Listed below are 13 carbon vacancies in crystals that contain nitrogen with their maximum shift of a host atom and outward shift of the neighbours. These are calculated values, obtained with r2SCAN in the unnamed plane-wave code.

| crystal | crystal structure | defect | max. shift of a host atom (Å) | mean outward shift of neighbours (Å) |
|---|---|---|---|---|
| CaCN2 | R-3m | C vacancy, cell of 51 atoms | 0.59 | -0.59 |
| Nb2CN | P3m1 | C vacancy, cell of 35 atoms | 0.33 | -0.04 |
| HfTiCN | R3m | C vacancy, cell of 63 atoms | 0.16 | 0.12 |
| Hf3Ti3C2N4 | Cm | C vacancy (next to 4 Hf and 2 Ti), cell of 35 atoms | 0.14 | 0.09 |
| Zr3HfCN3 | Amm2 | C vacancy, cell of 31 atoms | 0.11 | 0.07 |
| Hf5C3N2 | R-3m | C vacancy (site 2 of 2), cell of 29 atoms | 0.10 | 0.10 |
| Zr4CN3 | Pmmm | C vacancy, cell of 31 atoms | 0.10 | 0.09 |
| CrMo3C2N2 | P-6m2 | C vacancy, cell of 31 atoms | 0.08 | 0.05 |
| Ta2W2CN3 | Cmm2 | C vacancy, cell of 31 atoms | 0.06 | -0.01 |
| Hf4CN2 | I4/mmm | C vacancy, cell of 34 atoms | 0.06 | 0.02 |
| TaNbCN | Pmm2 | C vacancy (next to 2 Nb and 4 Ta), cell of 31 atoms | 0.05 | 0.05 |
| NbWCN | Pmm2 | C vacancy, cell of 31 atoms | 0.04 | 0.01 |
| Nb2WCN2 | P3m1 | C vacancy, cell of 23 atoms | 0.02 | 0.01 |

In this table, the maximum shift of a host atom and the outward shift of the neighbours do not appear to be related in any clear way. In the table, the C vacancy in HfTiCN has the largest outward shift of the neighbours and the C vacancy in CaCN2 the smallest outward shift of the neighbours, with values of 0.12 Å and -0.59 Å respectively.